The density of states near the Fermi level and density of 13 crystals of space group R-3m were computed at the r2SCAN+rVV10 level with VASP 6.6.1. The table below collects the results.

| crystal | DOS within 0.2 eV of the Fermi level (states/eV per atom) | density (g/cm³) |
|---|---|---|
| Ti3Te4 | 0.807 | 6.0 |
| TaV3N4 | 0.732 | 8.8 |
| GaInAs2 | 0.522 | 6.7 |
| Nb2V2MoC5 | 0.507 | 7.3 |
| GaPbTe | 0.484 | 7.0 |
| GeBi2Te2Se2 | 0.397 | 7.6 |
| Ti2Nb2MoC5 | 0.315 | 6.8 |
| Hf2Nb2MoC5 | 0.304 | 10.1 |
| HfNb4C5 | 0.238 | 8.9 |
| LiHg3O2 | 0.232 | 9.1 |
| Ti4WC5 | 0.212 | 7.1 |
| Sn3Te4 | 0.195 | 6.2 |
| P | 0.137 | 3.3 |

At 10.1 g/cm³, Hf2Nb2MoC5 showed the highest density of the table. P showed the lowest density, at 3.3 g/cm³. Comparing density with density of states near the Fermi level for these crystals gave no clear tendency in either direction.